Calculated values of basal-plane Drude plasma energy, elastic constant C12 and basal-plane product of resistivity and mean free path follow for 13 crystals of space group R-3m that contain nitrogen. Method: PBEsol. Program: unnamed code.

| crystal | basal-plane Drude plasma energy (eV) | C12 (GPa) | basal-plane product of resistivity and mean free path (×10⁻¹⁶ Ω m²) |
|---|---|---|---|
| Ti3N2 | 2.31 | 86.61 | 24.25 |
| Mg2Ni3N | 3.52 | 107.12 | 15.94 |
| Nb2AlN | 3.90 | 117.44 | 10.97 |
| Hf2AlN | 4.33 | 68.20 | 16.50 |
| ScVN2 | 4.56 | 139.38 | 9.64 |
| LaZrN2 | 5.48 | 88.29 | 13.12 |
| InCd2N | 5.59 | 47.45 | 13.61 |
| LaHfN2 | 5.61 | 88.30 | 12.55 |
| ScTiN2 | 5.81 | 125.15 | 9.84 |
| YHfN2 | 6.25 | 108.83 | 12.17 |
| ScZrN2 | 6.63 | 117.50 | 10.22 |
| ScHfN2 | 6.77 | 116.85 | 10.35 |
| InCu2N | 7.39 | 90.04 | 6.91 |

The lowest elastic constant C12 is that of InCd2N, 47.45 GPa. The highest is that of ScVN2, 139.38 GPa. As a rule, though with exceptions, a crystal with a higher elastic constant C12 here has a smaller basal-plane product of resistivity and mean free path. One exception: Nb2AlN has a higher elastic constant C12 than InCu2N, 117.44 GPa against 90.04 GPa, but a larger basal-plane product of resistivity and mean free path, 10.97 ×10⁻¹⁶ Ω m² against 6.91 ×10⁻¹⁶ Ω m². Mean elastic constant C12: 124.72 GPa for the 4 crystals that contain scandium, 89.14 GPa for the rest.